## Crystals of three elements and their static permittivity and Poisson's ratio

Below are the static permittivity and Poisson's ratio of 12 crystals of three elements. All values were calculated with PBEsol using the unnamed code.

| crystal | static relative permittivity | Poisson's ratio |
|---|---|---|
| Zn6Se5S (R3) | 10 | 0.310 |
| AlInP2 (R3m) | 12 | 0.286 |
| Mg4Te3S (Cm) | 8 | 0.359 |
| BaSr5O6 (P-62m) | 17 | 0.284 |
| Zn4SeS3 (P3m1) | 9 | 0.309 |
| CaSeO4 (Cmcm) | 8 | 0.298 |
| Si2GeN4 (Pm) | 9 | 0.299 |
| CaMg3Se4 (Cm) | 7 | 0.411 |
| LiGaSe2 (I-42d) | 9 | 0.307 |
| Si2N2O (Cmc2_1) | 6 | 0.202 |
| MgZn4Te5 (I-4m2) | 11 | 0.312 |
| SrCd2F6 (P-3m1) | 9 | 0.357 |

Across these crystals, the Poisson's ratio does not follow the static permittivity in any obvious direction. For the 3 crystals that contain oxygen, the Poisson's ratio comes to 0.261 on average, against 0.328 for the remaining ones. At the top end of the Poisson's ratio column is CaMg3Se4 (0.411), and at the bottom end is Si2N2O (0.202).